### A table of crystals with the Heusler structure with their elastic constant C11, elastic constant C44, lattice parameter a and elastic constant C12

The table covers 11 crystals with the Heusler structure. Its columns give the elastic constant C11, elastic constant C44, lattice parameter a and elastic constant C12, computed with PET-OMat-S in UPET.

| crystal | C11 (GPa) | C44 (GPa) | a (Å) | C12 (GPa) |
|---|---|---|---|---|
| VCo2Si | 218.0 | 120.91 | 5.672 | 228 |
| AlOs2W | 308.2 | 114.08 | 6.169 | 259 |
| FeCoPt2 | 73.8 | 111.56 | 6.050 | 227 |
| Al2NiRh | 177.8 | 103.68 | 5.909 | 167 |
| ZrFe2Sn | 283.4 | 94.43 | 6.240 | 83 |
| GaNi2Ru | 150.1 | 88.12 | 5.843 | 219 |
| Ni2CuSn | 145.6 | 86.07 | 5.970 | 153 |
| Zr2HfZn | 81.3 | 65.56 | 6.892 | 94 |
| AlNi2Ag | 138.2 | 63.75 | 5.940 | 154 |
| LiCd2Ru | 102.5 | 56.88 | 6.496 | 78 |
| Sr2LuIn | 24.7 | 25.09 | 8.299 | 25 |

The elastic constant C12 ranges from 25 GPa for Sr2LuIn to 259 GPa for AlOs2W. On the whole, a crystal with a higher elastic constant C12 also has a higher elastic constant C44. This is a tendency, not a law. AlNi2Ag is an exception. Its elastic constant C12 is higher than that of ZrFe2Sn (154 GPa against 83 GPa). Yet its elastic constant C44 is lower: 63.75 GPa against 94.43 GPa.